Degree of spin polarisation near the Fermi level and net spin moment per atom of crystals of three elements

Using VASP with r2SCAN-L, we computed the degree of spin polarisation near the Fermi level and net spin moment per atom of 9 crystals of three elements. The table gives the values. All calculations started from structures that had been relaxed with PBEsol. Unlike the other columns, the mean atomic mass followed directly from the formula.

| crystal | degree of spin polarisation (%) | mean atomic mass (u) | net moment per atom (μB) |
|---|---|---|---|
| MnNiSi (P6_3/mmc) | 5.10 | 47.24 | 0.859 |
| In2Fe4Co (R-3m) | 25.50 | 73.14 | 1.500 |
| FeCo2Pt (P4/mmm) | 60.05 | 92.20 | 1.648 |
| MnGaNi (P6_3/mmc) | 34.94 | 61.12 | 1.097 |
| FeCo2Ni (P4/mmm) | 63.02 | 58.10 | 1.634 |
| Mn2Al3Co (P4/mmm) | 25.07 | 41.63 | 0.780 |
| Ga2Fe4Co (R-3m) | 25.14 | 60.25 | 1.332 |
| MnGaNi2 (I4/mmm) | 10.62 | 60.51 | 1.043 |
| Gd2CuO4 (I4/mmm) | 3.30 | 63.15 | 1.995 |

The net spin moment per atom ranged from 0.780 μB for Mn2Al3Co to 1.995 μB for Gd2CuO4. In most cases, the crystals with the larger net spin moment per atom also showed the higher mean atomic mass. FeCo2Ni and MnGaNi went against the tendency. The net spin moment per atom was larger for FeCo2Ni (1.634 μB) than for MnGaNi (1.097 μB), while the mean atomic mass of FeCo2Ni (58.10 u) was lower than that of MnGaNi (61.12 u). The mean net spin moment per atom was 0.945 μB among the 4 crystals that contain manganese and 1.622 μB among the rest.